## Calculated elastic constant C13, elastic constant C33 and basal-plane Drude plasma energy of crystals of three elements

For this exercise I calculated the elastic constant C13, elastic constant C33 and basal-plane Drude plasma energy of 12 crystals of three elements with PBEsol, running the unnamed code, and collected the results in the table below.

| crystal | structure | C13 (GPa) | C33 (GPa) | basal-plane Drude plasma energy (eV) |
|---|---|---|---|---|
| Al3Cu2Rh | P4/mmm | 132 | 208.76 | 6.200 |
| AlCuPt2 | I4/mmm | 190 | 267.71 | 5.897 |
| TiVN | P4/nmm | 143 | 448.92 | 5.292 |
| TiVC | P4/nmm | 130 | 364.54 | 4.365 |
| Al3RhIr2 | P4/mmm | 170 | 364.52 | 4.261 |
| Al4CuW | I4/mmm | 64 | 288.53 | 4.208 |
| WSiC2 | R3m | 126 | 461.00 | 3.876 |
| NbSiC2 | R3m | 111 | 386.62 | 3.848 |
| TiAl4Cu | I4/mmm | 54 | 188.28 | 3.652 |
| MoSiC2 | R3m | 122 | 435.25 | 3.446 |
| TiVAs | P4/nmm | 90 | 237.44 | 3.430 |
| VSiC2 | R3m | 110 | 399.95 | 3.177 |

A higher elastic constant C13 tends to come with a higher basal-plane Drude plasma energy here, although the pattern is not strict. Among the exceptions I count MoSiC2 and Al4CuW. Here the crystal with the higher elastic constant C13, MoSiC2 (122 GPa against 64 GPa), has the lower basal-plane Drude plasma energy (3.446 eV against 4.208 eV).

With elastic constant C13 values of 132 GPa and 130 GPa, Al3Cu2Rh and TiVC are hard to tell apart by elastic constant C13. Their basal-plane Drude plasma energy separates them clearly, 6.200 eV against 4.365 eV. If I take only the 4 crystals that contain silicon, the mean basal-plane Drude plasma energy is 3.587 eV. Without them it is 4.663 eV. Of all entries, Al3Cu2Rh has the highest basal-plane Drude plasma energy, at 6.200 eV, and VSiC2 the lowest, at 3.177 eV.